# Crystals of two elements: elastic constant C13 and band gap

We begin with a table of 7 crystals of two elements and their elastic constant C13 and band gap. The values come from calculations with BLYP, carried out in VASP 6.6.1.

```
crystal  structure  C13 (GPa)  band gap (eV)
MoB2        P6/mmm        181            0.0
NbAl        P4/mmm         94            0.0
WB2         P6/mmm        205            0.0
TiAl        P4/mmm         76            0.0
AlSb      wurtzite         16            0.9
GaP       wurtzite         21            1.1
AlP       wurtzite         31            2.2
```

If we compare the band gap with the elastic constant C13, we see a general tendency for a larger band gap to come with a lower elastic constant C13. The tendency is not without exceptions. Compare AlP with AlSb: the band gap of AlP, 2.2 eV, is larger than the 0.9 eV of AlSb, and yet the elastic constant C13 of AlP, 31 GPa, is higher than that of AlSb, 16 GPa. Of all the crystals listed, WB2 has the highest elastic constant C13, at 205 GPa. The lowest elastic constant C13 belongs to AlSb, at 16 GPa. On average, the elastic constant C13 is 54 GPa for the 4 crystals that contain aluminium and 136 GPa for the rest.